# Point defects in crystals that contain sulfur: maximum gap near the Fermi level and maximum atomic spin moment

For 11 point defects in crystals that contain sulfur, maximum gap near the Fermi level and maximum atomic spin moment were computed. The method was PBE+D3(BJ), and the program was VASP. The table shows the results. The crystal structures were relaxed beforehand with PBE, a different method.

| crystal | crystal structure | defect | max. gap near the Fermi level (eV) | max. spin moment of an atom (μB) |
|---|---|---|---|---|
| LiGaS2 | R3m | Li vacancy, cell of 27 atoms | 0.41 | 0.16 |
| Mg4Te3S | P3m1 | H interstitial, cell of 33 atoms | 0.61 | 0.20 |
| CdS | wurtzite | As-doped, cell of 36 atoms | 0.69 | 0.23 |
| SnS2 | – | As-doped, sheet, cell of 36 atoms | 1.06 | 0.20 |
| Li2S | Immm | Bi-doped, +3.6% biaxial strain in the (110) plane, cell of 24 atoms | 1.22 | 0.31 |
| Cs2Na2TeS | P4mm | Sb-doped, cell of 24 atoms | 1.23 | 0.27 |
| Li8SeS3 | Pm-3m | Li-on-Se antisite, cell of 48 atoms | 1.25 | 0.04 |
| GaIn3Se2S2 | Pm | Cd-doped, cell of 32 atoms | 1.27 | 0.13 |
| Ga2TeS2 | I4_1md | Ga vacancy, cell of 29 atoms | 1.34 | 0.18 |
| GaS | – | Ga vacancy, sheet, cell of 35 atoms | 1.66 | 0.16 |
| MgCdS2 | P3m1 | Cd vacancy, cell of 35 atoms | 1.90 | 0.22 |

Here the maximum gap near the Fermi level says little about the maximum atomic spin moment. No clear trend is seen. Sb-doped Cs2Na2TeS and the Li-on-Se antisite in Li8SeS3 almost match in maximum gap near the Fermi level (1.23 eV, 1.25 eV). In maximum atomic spin moment they differ clearly (0.27 μB, 0.04 μB).